Calculated band gap and effective electron mass are given for 11 crystals of space group Amm2 that contain oxygen. The calculations were done with GLLB-SC in GPAW. The crystal structures were relaxed beforehand with PBEsol. This is a different method. Unlike the other columns, the mean atomic mass is taken from the formula. No calculation is needed for it.

```
crystal    mean atomic mass (u)  band gap (eV)  electron mass (mₑ)
TaPb2BiO6                    90          3.056                 0.7
Hf3SnO8                      65          5.522                 0.6
ZrHf3O8                      63          7.622                 1.2
BaZr2PbO6                    62          6.384                 0.9
PbTiO3                       61          3.276                 1.0
Ba2HfTiO6                    60          5.001                 2.7
Ba2ZrTiO6                    51          5.077                 2.9
SrTiO3                       37          4.029                 0.8
NaNbO3                       33          4.280                 0.6
CaTiO3                       27          4.402                 0.9
Li8SiGeO8                    16          7.951                 0.7
```

At the top of the range in band gap stands Li8SiGeO8, with 7.951 eV. At the bottom stands TaPb2BiO6, with 3.056 eV. No clear tendency links the effective electron mass to the band gap in these data. If only the 3 crystals that contain zirconium are taken, the mean band gap is 6.361 eV. For the others, the mean is 4.690 eV.